## Crystals of three elements: calculated volume per atom and density

We calculated the volume per atom and density of 10 crystals of three elements using PBEsol+D3 as implemented in SIESTA 5.4.2, and the results are collected in the following table. The column of mean atomic masses is derived from the formulas and is not a result of the calculations.

```
crystal,volume per atom (Å³),mean atomic mass (u),density (g/cm³)
Rb3BrCl2 (P-3m1),36.8,67.9,3.06
SrCaO4 (I422),12.3,31.9,4.31
Ge3Sn3N8 (Pm),14.4,49.0,5.66
GaIn2As3 (I-4m2),26.4,87.4,5.50
GaIn2As3 (Imm2),26.3,87.4,5.52
MgZn2O3 (Cm),11.8,33.8,4.78
AlTlSe2 (I4/mcm),25.1,97.3,6.45
GaAlAs2 (R3m),22.9,61.6,4.48
In2SbAs (P3m1),31.3,106.6,5.66
Na2CO3 (P6_3/mmc),11.9,17.7,2.46
```

The mean atomic mass and the density tend to increase together, so that crystals whose mean atomic mass is higher mostly show a higher density. Not all pairs follow the trend. For Rb3BrCl2, the mean atomic mass is higher than for MgZn2O3 (67.9 u against 33.8 u), while the density of Rb3BrCl2 (3.06 g/cm³) is lower than that of MgZn2O3 (4.78 g/cm³). Despite heavier atoms, Rb3BrCl2 is less dense than MgZn2O3. The reason is its larger volume per atom, 36.8 Å³ compared with 11.8 Å³ for MgZn2O3. A mean density of 3.85 g/cm³ is found for the 3 crystals that contain oxygen, against 5.19 g/cm³ for the remaining crystals.